I ran PBE calculations in GPAW 26.7.0 for 11 crystals of two elements and collected their Fermi velocity and density of states near the Fermi level in the table below. The structures were relaxed beforehand with PBEsol, not with the method used here. Unlike the other columns, the mean atomic mass follows directly from the formula.

```
crystal	mean Fermi velocity (×10⁵ m/s)	DOS within 0.2 eV of the Fermi level (states/eV per atom)	mean atomic mass (u)
Ga3Sn (Cm)	9.8	0.270	82.0
NiSi (Pmmn)	5.9	0.274	43.4
ZnNi (P4/mmm)	7.3	0.297	62.0
Al3Ir (P-6m2)	5.9	0.400	68.3
WP (I4_1md)	4.8	0.528	107.4
TaCo3 (Cu3Au type)	2.7	0.923	89.4
Hf3Nb (Pmm2)	3.5	0.936	157.1
PtRu3 (Cu3Au type)	5.9	1.011	124.6
NiMo (P4/mmm)	3.9	1.056	77.3
FeCo3 (Cu3Au type)	3.2	1.102	58.2
Ni3Pd (Fm-3m)	2.5	1.512	70.6
```

On the whole, the density of states near the Fermi level is lower where the Fermi velocity is higher. I note NiMo against TaCo3 as an exception: the Fermi velocity is 3.9 ×10⁵ m/s vs. 2.7 ×10⁵ m/s, so the Fermi velocity of NiMo is higher, while its density of states near the Fermi level, 1.056 states/eV per atom, is higher than the 0.923 states/eV per atom I get for TaCo3.